## Computed maximum zone-centre phonon frequency without LO shift, density and elastic constant C33 of crystals of space group P6_3/mmc

Below are the maximum zone-centre phonon frequency without LO shift, density and elastic constant C33 of 11 crystals of space group P6_3/mmc. These were computed, not measured. We used PBE as run in VASP. No calculation was needed for the mean atomic mass. The formula fixed it.

```
crystal  max. phonon at Γ, no LO shift (cm⁻¹)  mean atomic mass (u)  density (g/cm³)  C33 (GPa)
Na2LiSn                                 285.9                    43              2.6      30.06
K3Bi                                    118.1                    82              2.9      23.07
C                                      1295.4                    12              3.5    1291.52
CaGa2P2                                 315.2                    48              3.7     120.98
MgGa2P2                                 309.1                    45              3.8     134.90
SrGa2P2                                 302.8                    58              4.2     117.08
NaCuAs                                  253.2                    54              4.3      37.15
AlInSe3                                 338.6                    76              5.0     117.16
SrCuN                                   263.4                    55              5.8     136.01
AlAuSe2                                 372.1                    95              6.7     248.01
GaAgO2                                  651.5                    52              7.0     381.96
```

The highest elastic constant C33 belonged to C. It came to 1291.52 GPa. The lowest belonged to K3Bi, at 23.07 GPa. A higher elastic constant C33 generally went with a higher maximum zone-centre phonon frequency without LO shift. This was a tendency, not a strict rule. SrCuN went against this. Its elastic constant C33 was higher than that of AlInSe3 (136.01 GPa against 117.16 GPa). Yet its maximum zone-centre phonon frequency without LO shift was lower: 263.4 cm⁻¹ against 338.6 cm⁻¹. We followed one group downward: MgGa2P2 134.90 GPa, CaGa2P2 120.98 GPa, SrGa2P2 117.08 GPa. The elastic constant C33 dropped at each step.